Calculated shear modulus and mean nearest-neighbour distance for crystals of two elements

Here we have 10 crystals of two elements, and for each of them the shear modulus and mean nearest-neighbour distance as calculated with PBEsol. The calculations were run in CP2K 2026.2.

<table>
<tr><th>crystal</th><th>structure</th><th>shear modulus (GPa)</th><th>mean nearest-neighbour distance (Å)</th></tr>
<tr><td>LaB6</td><td>Pm-3m</td><td>127</td><td>1.8561</td></tr>
<tr><td>Si5Sn</td><td>P3m1</td><td>45</td><td>2.3944</td></tr>
<tr><td>Sn3N4</td><td>I-43d</td><td>42</td><td>2.0905</td></tr>
<tr><td>Cu2O</td><td>Pn-3m</td><td>6</td><td>1.8455</td></tr>
<tr><td>Ge3N4</td><td>P6_3/m</td><td>78</td><td>1.8552</td></tr>
<tr><td>LaP</td><td>rock salt</td><td>47</td><td>3.0027</td></tr>
<tr><td>TiSi</td><td>Cmmm</td><td>59</td><td>2.6218</td></tr>
<tr><td>PdS</td><td>P4_2/mmc</td><td>21</td><td>2.3246</td></tr>
<tr><td>ZnAg</td><td>CsCl type</td><td>29</td><td>2.7047</td></tr>
<tr><td>LaSe</td><td>rock salt</td><td>31</td><td>3.0279</td></tr>
</table>

In this set, the mean nearest-neighbour distance does not follow the shear modulus in any recognisable way. The mean nearest-neighbour distance spans from 1.8455 Å for Cu2O up to 3.0279 Å for LaSe.